Table of densities of states at the Fermi level: crystals that contain germanium

Using GPAW 26.7.0 and LDA, the densities of states at the Fermi level were calculated for 6 crystals that contain germanium. The results are tabulated below. Before these calculations, all structures were relaxed with PBEsol. The mean atomic mass given in the table is derived from the composition alone.

```
crystal      structure  DOS at the Fermi level (states/eV per atom)  mean atomic mass (u)
Nb3Co3SiGe2      P-62m                                          1.0                 69.87
Si5Ge2Sn2C        Imm2                                          0.1                 53.51
Ti3Co3SiGe2      P-62m                                          1.0                 54.86
BaGe              Cmcm                                          0.4                104.98
Ni3PdGe4            Pm                                          0.3                 71.63
Hf3Co3SiGe2      P-62m                                          0.8                 98.40
```

Averaged over the 3 crystals that contain cobalt, the density of states at the Fermi level is 0.9 states/eV per atom. The remaining crystals average 0.3 states/eV per atom. The density of states at the Fermi level and the mean atomic mass appear to be unrelated for the crystals considered here.